Computed maximum zone-centre phonon frequency without LO shift and Young's modulus, crystals that contain copper

Below are the maximum zone-centre phonon frequency without LO shift and Young's modulus for 17 crystals that contain copper. All values are my own calculations, done with SevenNet-l3i5 in SevenNet.

<table>
<tr><th>crystal</th><th>structure</th><th>max. phonon at Γ, no LO shift (cm⁻¹)</th><th>Young's modulus (GPa)</th></tr>
<tr><td>CoCu</td><td>WC type</td><td>293.9</td><td>182</td></tr>
<tr><td>Co2Cu</td><td>I4/mmm</td><td>284.6</td><td>182</td></tr>
<tr><td>Cu2PtRh</td><td>R3m</td><td>242.3</td><td>165</td></tr>
<tr><td>Fe2CoCu</td><td>Pmmm</td><td>257.3</td><td>159</td></tr>
<tr><td>Cu3Ru2</td><td>R-3m</td><td>248.7</td><td>134</td></tr>
<tr><td>MnCu3N</td><td>P4/mmm</td><td>725.5</td><td>122</td></tr>
<tr><td>CuO</td><td>rock salt</td><td>338.1</td><td>101</td></tr>
<tr><td>AlGaCu6</td><td>Pmm2</td><td>285.9</td><td>89</td></tr>
<tr><td>TiCuSb</td><td>P6_3/mmc</td><td>199.6</td><td>87</td></tr>
<tr><td>Ni2CuAgSn4</td><td>P2/m</td><td>240.7</td><td>59</td></tr>
<tr><td>Zn2CuO3</td><td>C2</td><td>495.0</td><td>55</td></tr>
<tr><td>CoCu5Sn6</td><td>R-3</td><td>218.2</td><td>52</td></tr>
<tr><td>MgCu3O4</td><td>Pm</td><td>523.4</td><td>43</td></tr>
<tr><td>InCuAg2</td><td>Pmm2</td><td>159.7</td><td>41</td></tr>
<tr><td>CdCu2O3</td><td>P3m1</td><td>448.4</td><td>33</td></tr>
<tr><td>InCu7O4</td><td>P2/m</td><td>616.4</td><td>27</td></tr>
<tr><td>InCuAgSn</td><td>Pmn2_1</td><td>153.2</td><td>18</td></tr>
</table>

In this set, knowing the Young's modulus of a crystal tells me little about its maximum zone-centre phonon frequency without LO shift. Mean Young's modulus: 29 GPa for the 3 crystals that contain indium, 104 GPa for the others.